**Films that contain lithium, calculated mean nearest-neighbour distance and surface energy**

The following mean nearest-neighbour distance and surface energy values were obtained from UPET 0.3.1 calculations with PET-MAD-S 1.6. The set comprised 14 films that contain lithium.

| crystal | crystal structure | film | mean nearest-neighbour distance (Å) | surface energy (J/m²) |
|---|---|---|---|---|
| RbLiS(100) | P4/nmm | 6.5 Å | 2.6858 | 0.440 |
| LiAgF2(100) | Pmn2_1 | 9.4 Å | 1.9380 | 0.438 |
| LiAg3Cl4(100) | C2/m | 12.8 Å | 2.5910 | 0.380 |
| Li2Se(111) | antifluorite | 10.3 Å | 2.5634 | 0.350 |
| LiSc2Ga2(100) | P4/mbm | 6.9 Å | 2.6741 | 1.450 |
| Li2SnN2(11-20) | P-3m1 | 6.5 Å | 2.0323 | 1.467 |
| LiCuPd2(110) | Heusler | 10.6 Å | 2.5343 | 1.409 |
| LiIn2Ru(110) | Heusler | 11.4 Å | 2.7516 | 0.999 |
| LiCdAs(110) | half-Heusler | 11.2 Å | 2.6694 | 0.601 |
| Li2SnF6(10-10) | P-31m | 8.7 Å | 1.9390 | 0.383 |
| Li9BiSb2(001) | Immm | 13.9 Å | 2.7616 | 0.583 |
| LiCdSn(11-20) | P6_3/mmc | 7.2 Å | 2.9323 | 0.555 |
| LiAlS2(11-20) | P3m1 | 7.5 Å | 2.2163 | 0.347 |
| LiVO2(11-20) | R-3m | 6.9 Å | 1.9138 | 1.591 |

The mean nearest-neighbour distance did not follow the surface energy in any evident way. Similar surface energy did not mean similar mean nearest-neighbour distance here: LiAg3Cl4(100) and Li2SnF6(10-10) had 0.380 J/m² and 0.383 J/m², but 2.5910 Å and 1.9390 Å.